### Sheets that contain tungsten compared by ionisation energy and effective electron mass

Values for ionisation energy and effective electron mass of 8 sheets that contain tungsten come from r2SCAN+D3(BJ) calculations run in GPAW.

| crystal | form | ionisation energy (eV) | electron mass (mₑ) |
|---|---|---|---|
| W2TeS3 | 2 layers | 4.4 | 0.440 |
| WMoTeSe3 | 2 layers | 4.7 | 0.513 |
| WMoTe2S2 | 2 layers | 5.2 | 0.475 |
| WMoSe2S2 | 2 layers | 5.4 | 0.458 |
| WMoSe4 | single layer | 5.4 | 0.435 |
| WS2 | 2 layers | 5.5 | 0.300 |
| W2MoS6 | single layer | 6.0 | 0.355 |
| WMo3S8 | single layer | 6.1 | 0.415 |

The ionisation energy ranges from 4.4 eV for W2TeS3 to 6.1 eV for WMo3S8. Crystals with a larger effective electron mass mostly have a lower ionisation energy. WMoTe2S2 and W2TeS3 go against this: WMoTe2S2 has the larger effective electron mass (0.475 mₑ vs 0.440 mₑ), yet its ionisation energy is higher (5.2 eV vs 4.4 eV). WMo3S8 is likewise an exception. Compared with WS2, it has the larger effective electron mass (0.415 mₑ against 0.300 mₑ), while its ionisation energy (6.1 eV) is higher than that of WS2 (5.5 eV). The effective electron mass of W2TeS3 and WMoSe4 is nearly the same, 0.440 mₑ vs 0.435 mₑ, while the ionisation energy is 4.4 eV vs 5.4 eV.